Calculated values of mean nearest-neighbour distance and minimum direct gap for sheets that contain oxygen

The mean nearest-neighbour distance and minimum direct gap of 14 sheets that contain oxygen are listed in the table below. All values were calculated with PBE in VASP.

| crystal | mean nearest-neighbour distance (Å) | minimum direct gap (eV) |
|---|---|---|
| ZnSn3O4 | 2.114 | 2.661 |
| CuAuBr2O4 | 1.774 | 0.733 |
| MgZnO2 | 2.092 | 2.518 |
| Bi2S2O | 2.520 | 1.016 |
| Hg2MoO4 | 1.920 | 2.260 |
| MgSn3O4 | 2.119 | 2.725 |
| WO2 | 2.057 | 1.884 |
| IO3 | 1.873 | 1.946 |
| HfO2 | 2.104 | 5.114 |
| AlInCdO4 | 1.972 | 0.268 |
| NbGaSe2O2 | 2.092 | 1.051 |
| Sc4Se3O3 | 2.249 | 0.891 |
| CdSn3O4 | 2.196 | 1.603 |
| SrBi2O4 | 2.149 | 2.954 |

When the crystals are compared by mean nearest-neighbour distance, no consistent pattern in the minimum direct gap emerges. Values of the minimum direct gap range from 0.268 eV for AlInCdO4 to 5.114 eV for HfO2. For ZnSn3O4 and HfO2, the mean nearest-neighbour distance is almost identical (2.114 Å against 2.104 Å), whereas the minimum direct gap differs clearly (2.661 eV against 5.114 eV).